# Table of bulk modulus and density for crystals that contain selenium

Listed below are 8 crystals that contain selenium with their bulk modulus and density, as calculated with SevenNet-l3i5+D3(BJ) in SevenNet.

```
crystal,bulk modulus (GPa),density (g/cm³)
TiSnSe4 (P3m1),31.51,5.661
KNaSe (half-Heusler),21.43,2.495
ZnHgTeSe (R3m),48.07,6.834
BiSbSe3 (R3m),38.70,6.980
Ge3SnSe4S4 (P1),17.65,4.213
GaIn5Se6 (Cm),28.90,5.355
GeSnSe2S2 (P1),13.34,4.348
HfTiSe4 (Pc),72.98,7.140
```

A higher density mostly went together with a higher bulk modulus. Not every crystal followed this tendency. GeSnSe2S2, with a density of 4.348 g/cm³, had a higher density than KNaSe (2.495 g/cm³), yet its bulk modulus of 13.34 GPa was lower than the 21.43 GPa of KNaSe.